This table holds density, mean nearest-neighbour distance and band gap for 8 crystals that contain aluminium. The values come from BLYP calculations in Quantum ESPRESSO 7.5. Unlike the other columns, the mean atomic mass follows directly from the formula.

```
crystal  structure  density (g/cm³)  mean nearest-neighbour distance (Å)  mean atomic mass (u)  band gap (eV)
Al2O3         R-3c            3.774                                 1.89                 20.39            5.8
InAlN2         R3m            5.169                                 1.98                 42.45            0.8
AlRu2Mo    Heusler            9.082                                 2.68                 81.27            0.0
AlRu2W     Heusler           11.477                                 2.69                103.24            0.0
AlC       P6_3/mmc            2.684                                 2.02                 19.50            0.0
YAl3O6          R3            4.329                                 1.93                 26.58            5.0
Al2AsP         R3m            2.890                                 2.44                 39.96            1.7
AlNi     CsCl type            5.699                                 2.53                 42.84            0.0
```

Crystals with a larger mean nearest-neighbour distance mostly have a smaller band gap. One exception: Al2AsP has a larger mean nearest-neighbour distance than InAlN2 (2.44 Å against 1.98 Å), while its band gap is larger (1.7 eV against 0.8 eV).